We calculated the electron affinity, ionisation energy, mean nearest-neighbour distance and band gap of 6 films that contain germanium with PBEsol, using VASP 6.6.1, and the results are collected in the table.

| crystal | crystal structure | film | electron affinity (eV) | ionisation energy (eV) | mean nearest-neighbour distance (Å) | band gap (eV) |
|---|---|---|---|---|---|---|
| SiGeO4(100) | P2_1 | 4.4 Å | 4.1 | 8.371 | 1.6524 | 4.23 |
| Ag2GeS3(100) | Cmc2_1 | 11.7 Å | 4.5 | 5.599 | 2.2912 | 1.07 |
| HfGeO4(010) | Cmmm | 9.9 Å | 6.1 | 7.007 | 1.9359 | 0.87 |
| GeSnS2(010) | Cm | 7.7 Å | 3.9 | 4.675 | 2.4982 | 0.82 |
| Si3GeC2(100) | Imm2 | 9.6 Å | 4.8 | 5.321 | 1.9474 | 0.56 |
| Mg2Ge(111) | – | 11 Å, Mg at the surface | 2.9 | 3.356 | 2.7176 | 0.48 |

The ionisation energy and the band gap tend to move together. A higher ionisation energy usually comes with a larger band gap, but not in every case. One exception is HfGeO4(010) compared with Ag2GeS3(100). Although the ionisation energy of HfGeO4(010) is higher, at 7.007 eV against 5.599 eV, its band gap of 0.87 eV is smaller than the 1.07 eV of Ag2GeS3(100). Of all the crystals listed, SiGeO4(100) has the largest band gap (4.23 eV) and Mg2Ge(111) the smallest (0.48 eV).